**Calculated surface energy, density of states near the Fermi level and work function of films with (11-20) faces**

Using PBE as implemented in CP2K, we computed the surface energy, density of states near the Fermi level and work function of 14 films with (11-20) faces. The table below summarizes these values.

| crystal | crystal structure | film | surface energy (J/m²) | DOS within 0.2 eV of the Fermi level (states/eV per atom) | work function (eV) |
|---|---|---|---|---|---|
| NaSn2As2(11-20) | R-3m | 4.1 Å | 0.5 | 0.459 | 4.17 |
| ZnInNiSb(11-20) | P3m1 | 8.5 Å | 0.7 | 0.633 | 4.39 |
| CaSi2(11-20) | CdI2 type | 9.7 Å | 0.8 | 0.254 | 4.26 |
| Ti2PBr(11-20) | P-6m2 | 6.7 Å | 0.9 | 0.853 | 3.85 |
| TiAl(11-20) | WC type | 8.6 Å | 1.5 | 0.923 | 3.41 |
| AlWCN(11-20) | P3m1 | 6.2 Å | 1.7 | 0.337 | 4.34 |
| Ti2SnC(11-20) | P6_3/mmc | 6.3 Å | 2.0 | 0.863 | 3.43 |
| TiNbInC(11-20) | P-6m2 | 6.3 Å | 2.1 | 0.617 | 3.62 |
| Ti2InC(11-20) | P6_3/mmc | 7.8 Å | 2.2 | 0.877 | 3.33 |
| Nb3W2Mo(11-20) | P3m1 | 6.8 Å | 2.7 | 1.050 | 4.58 |
| TaMoCN(11-20) | P3m1 | 4.4 Å | 2.8 | 0.419 | 4.16 |
| NbMoCN(11-20) | P6_3mc | 5.9 Å | 2.8 | 0.512 | 3.86 |
| IrRu(11-20) | R-3m | 6.8 Å | 3.0 | 1.385 | 4.43 |
| TiVC2(11-20) | R-3m | 9.0 Å | 3.3 | 0.467 | 4.07 |

The values of the density of states near the Fermi level span from 0.254 states/eV per atom, found for CaSi2(11-20), to 1.385 states/eV per atom, found for IrRu(11-20). The surface energy does not follow the density of states near the Fermi level in any evident way across this set. NaSn2As2(11-20) and TiVC2(11-20) have nearly the same density of states near the Fermi level (0.459 states/eV per atom and 0.467 states/eV per atom), but their surface energy differs clearly, at 0.5 J/m² and 3.3 J/m².